Below are calculated longitudinal speed of sound, Young's modulus and Poisson's ratio for 11 crystals of space group C2/m that contain sulfur. Method: PET-OMat-S, program: UPET. No calculation is behind the mean atomic mass. It is read off the formula.

\begin{tabular}{lrrrr}
\hline
crystal & mean atomic mass (u) & longitudinal speed of sound (km/s) & Young's modulus (GPa) & Poisson's ratio \\
\hline
LiCrS2 & 30.76 & 5.836 & 92.8 & 0.2421 \\
LiFeS2 & 31.73 & 5.818 & 86.6 & 0.3219 \\
Co2NiS4 & 43.54 & 5.769 & 123.0 & 0.3105 \\
Sr3Ru2S7 & 57.45 & 4.492 & 53.0 & 0.3572 \\
MgCo2Sn2S2 & 63.39 & 4.245 & 85.3 & 0.2707 \\
Na2LiBi3S6 & 72.68 & 3.728 & 57.8 & 0.2628 \\
CdPbS2 & 95.93 & 3.684 & 63.5 & 0.3175 \\
CdPb5S6 & 111.73 & 3.416 & 57.5 & 0.3225 \\
Pb5TeS4 & 129.18 & 3.245 & 63.4 & 0.2680 \\
Pb7Te2S5 & 133.28 & 3.178 & 59.4 & 0.2813 \\
Pb6Te3Se2S & 151.33 & 2.999 & 52.1 & 0.3010 \\
\hline
\end{tabular}

Co2NiS4 has the highest Young's modulus in the table at 123.0 GPa, and Pb6Te3Se2S the lowest at 52.1 GPa. On the whole, mean atomic mass goes down as Young's modulus goes up: where the Young's modulus is higher, the mean atomic mass tends to be lower.

Pb5TeS4 and Sr3Ru2S7 go against this. Pb5TeS4 has the higher Young's modulus of the two (63.4 GPa against 53.0 GPa), yet its mean atomic mass is higher: 129.18 u against 57.45 u. Splitting the table: 5 crystals contain lead, and their mean Young's modulus is 59.2 GPa, against 83.1 GPa for the remaining ones.